# Point defects in crystals that contain oxygen: calculated outward shift of the neighbours and maximum shift of a host atom

Calculations with CHGNet 0.3.0 in the chgnet package were carried out for 15 point defects in crystals that contain oxygen, and the resulting outward shift of the neighbours and maximum shift of a host atom are collected below.

```
crystal	crystal structure	defect	mean outward shift of neighbours (Å)	max. shift of a host atom (Å)
MgZn2O3	R3	Mg vacancy (site 2 of 2), cell of 23 atoms	0.267	0.40
Fe3PO7	R3m	Fe vacancy, cell of 32 atoms	0.209	0.33
MgMo2P2O10	P1	Mo vacancy (site 2 of 2), cell of 29 atoms	0.168	2.01
Zn2Co3O8	P6_3mc	Co vacancy, cell of 25 atoms	0.150	0.27
Co2GeO4	spinel	Co-on-Ge antisite, cell of 28 atoms	0.146	0.15
Ba2SrTi3O9	Pmm2	O vacancy (site 5 of 6), cell of 29 atoms	0.111	0.13
Cu2PtWO6	R-3	Cu vacancy, cell of 39 atoms	0.099	0.11
BaSrMgWO6	F-43m	Sr vacancy, cell of 39 atoms	0.096	0.10
ScFe2RuO6	R3	O vacancy (site 2 of 2), cell of 39 atoms	0.095	0.18
SnO2	rutile	O vacancy, cell of 23 atoms	0.088	0.11
CoPtO2	R-3m	Pt vacancy, cell of 27 atoms	0.079	0.08
ZnCdSnO4	Pmma	Zn vacancy, cell of 27 atoms	0.076	0.14
ScFe2BiO6	R3	Sc-on-Fe antisite (3-fold site), cell of 40 atoms	0.065	0.07
Ta2VO6	P4_2/mnm	V-on-Ta antisite, cell of 36 atoms	0.064	0.15
MnRh2O4	spinel	Rh-on-Mn antisite, cell of 28 atoms	0.030	0.04
```

A larger outward shift of the neighbours mostly goes with a larger maximum shift of a host atom. The tendency does not hold for the Sr vacancy in BaSrMgWO6 compared with the V-on-Ta antisite in Ta2VO6. With outward shift of the neighbours values of 0.096 Å and 0.064 Å, their maximum shifts of a host atom are 0.10 Å and 0.15 Å, so the maximum shift of a host atom of the Sr vacancy in BaSrMgWO6 is smaller.

A mean outward shift of the neighbours of 0.177 Å is obtained for the 3 crystals that contain magnesium, compared with 0.101 Å for the rest. For the Mg vacancy in MgZn2O3, an outward shift of the neighbours of 0.267 Å is obtained, the largest in the table. The smallest, 0.030 Å, is obtained for the Rh-on-Mn antisite in MnRh2O4.